Below are the density and mean nearest-neighbour distance of 15 crystals of space group Cm that contain arsenic. These were computed, not measured. We used PBEsol as run in VASP. No calculation was needed for the mean atomic mass. The formula fixed it.

| crystal | mean atomic mass (u) | density (g/cm³) | mean nearest-neighbour distance (Å) |
|---|---|---|---|
| VMoGe3As | 73.3 | 8.30 | 2.620 |
| In3BAs4 | 81.9 | 5.66 | 2.357 |
| GaIn3Sb3As | 106.8 | 5.65 | 2.649 |
| Ga3In3Sb4As2 | 99.2 | 5.60 | 2.601 |
| In6SbAs4P | 95.1 | 5.50 | 2.615 |
| AlGa3InSb4As | 91.3 | 5.33 | 2.595 |
| AlGa2In2SbAs4 | 81.8 | 5.22 | 2.504 |
| AlInB10As12 | 47.9 | 5.17 | 2.102 |
| Al3In3Sb3As2P | 81.0 | 4.83 | 2.565 |
| Ga6SbAsP4 | 61.6 | 4.71 | 2.381 |
| AlSbAsP | 63.7 | 4.41 | 2.465 |
| AsP2N5 | 25.9 | 4.24 | 1.691 |
| Al3Ga2InAs3P3 | 54.4 | 4.05 | 2.400 |
| B6AsP2N3 | 20.3 | 3.82 | 1.681 |
| Al5GaAs3P3 | 43.5 | 3.34 | 2.391 |

Mean atomic mass and mean nearest-neighbour distance tended to rise together. A higher mean atomic mass usually came with a larger mean nearest-neighbour distance. In3BAs4 went against this. Its mean atomic mass was higher than that of AlSbAsP (81.9 u against 63.7 u). Yet its mean nearest-neighbour distance was smaller: 2.357 Å against 2.465 Å.